We ran RPBE calculations in GPAW on 7 single layers that contain selenium, and the table shows the resulting mean nearest-neighbour distance, ionisation energy and band gap.

| crystal | mean nearest-neighbour distance (Å) | ionisation energy (eV) | band gap (eV) |
|---|---|---|---|
| InSe | 2.7041 | 5.8 | 1.3 |
| HfSeS | 2.6193 | 5.8 | 1.0 |
| SnSe2 | 2.7624 | 6.0 | 0.9 |
| ZrSeS | 2.6307 | 5.9 | 0.8 |
| BiSbSe3 | 2.9038 | 5.7 | 0.7 |
| MnBi2Se4 | 2.8331 | 5.2 | 0.6 |
| ZrSe2 | 2.7206 | 5.6 | 0.6 |

Of all the crystals in the table, SnSe2 has the highest ionisation energy at 6.0 eV, while MnBi2Se4 has the lowest at 5.2 eV. As a rule of thumb for this table, a higher ionisation energy goes along with a larger band gap, though not in every case. One exception to this is SnSe2, which has a higher ionisation energy than InSe (6.0 eV against 5.8 eV), yet its band gap of 0.9 eV is smaller than the 1.3 eV of InSe.